**Point defects in crystals that contain tin: outward shift of the neighbours and defect formation energy**

The following table gives calculated outward shift of the neighbours and defect formation energy for 8 point defects in crystals that contain tin. The calculations used r2SCAN and were carried out with the unnamed code.

| crystal | crystal structure | defect | mean outward shift of neighbours (Å) | defect formation energy (eV) |
|---|---|---|---|---|
| GeSnO4 | Cmmm | Ge-on-Sn antisite, cell of 24 atoms | -0.10 | 0.306 |
| CuAuSn2 | P-6m2 | Au vacancy, cell of 31 atoms | -0.11 | 0.782 |
| Os3Sn15O14 | Cm | O vacancy (site 6 of 10), cell of 31 atoms | -0.03 | 3.810 |
| Si9GeSn4 | R3m | Sn vacancy (site 2 of 4), cell of 41 atoms | -0.48 | -0.189 |
| Si11Sn | R3 | Si vacancy (site 2 of 7), cell of 23 atoms | -0.19 | 3.505 |
| Si3Ge3Sn2 | Pm | Ge-on-Sn antisite (site 1 of 2), cell of 32 atoms | -0.14 | -0.312 |
| SiSn | Ama2 | Sn vacancy (next to 2 Si and 2 Sn), cell of 47 atoms | -0.01 | 0.398 |
| Si2Ge3Sn | P3m1 | Sn-on-Ge antisite (site 1 of 6), cell of 48 atoms | 0.12 | 0.245 |

Within the present data, the defect formation energy gives little indication of the outward shift of the neighbours. For the 4 crystals that contain germanium, the defect formation energy averages 0.012 eV. The other crystals average 2.124 eV.

The defects are neutral, and their energies are for atoms exchanged with the pure elements.